**Numerical experiment: outward shift of the neighbours and defect formation energy of point defects in crystals that contain lithium**

In this experiment 10 point defects in crystals that contain lithium were calculated with MACE-MPA-0 in MACE 0.3.16, and their outward shift of the neighbours and defect formation energy are set out below.

\begin{tabular}{lrrrr}
\hline
crystal & crystal structure & defect & mean outward shift of neighbours (Å) & defect formation energy (eV) \\
\hline
Li2TiSiO5 & P4/nmm & Li-on-Ti antisite, cell of 36 atoms & 0.331 & 9.491 \\
LiAg3O2 & Ibam & Li vacancy, cell of 23 atoms & 0.233 & 2.985 \\
LiAuO & Cmme & Li vacancy, cell of 23 atoms & 0.074 & 2.619 \\
Li3Al2GaO6 & C2/m & Ga-on-Al antisite, cell of 48 atoms & 0.063 & 3.044 \\
Li2Ga2SiGe & P-4m2 & Ge-on-Ga antisite, cell of 24 atoms & 0.041 & 0.462 \\
KLi4NbO5 & P-1 & Li-on-Nb antisite, cell of 44 atoms & 0.034 & 11.135 \\
Li3Pb & Fm-3m & Pb vacancy, cell of 31 atoms & 0.015 & 1.190 \\
Li2AlAg & F-43m & Al-on-Li antisite (next to 4 Al and 4 Li), cell of 32 atoms & 0.004 & 0.169 \\
Li16Nb2N8O & R-3 & Li vacancy (next to 5 Li, 3 N and 1 O), cell of 26 atoms & -0.117 & 1.338 \\
Li2SiO3 & Cmc2\_1 & Si vacancy, cell of 35 atoms & -0.143 & 10.890 \\
\hline
\end{tabular}

No clear relation between the defect formation energy and the outward shift of the neighbours appears in this table. No crystal in the table exceeds the Li-on-Nb antisite in KLi4NbO5 in defect formation energy (11.135 eV), and none falls below the Al-on-Li antisite in Li2AlAg (0.169 eV). Averaged over the 7 crystals that contain oxygen, the defect formation energy is 5.929 eV, against 0.607 eV for the others. Defect energies are for neutral defects, with atoms exchanged with the pure elements.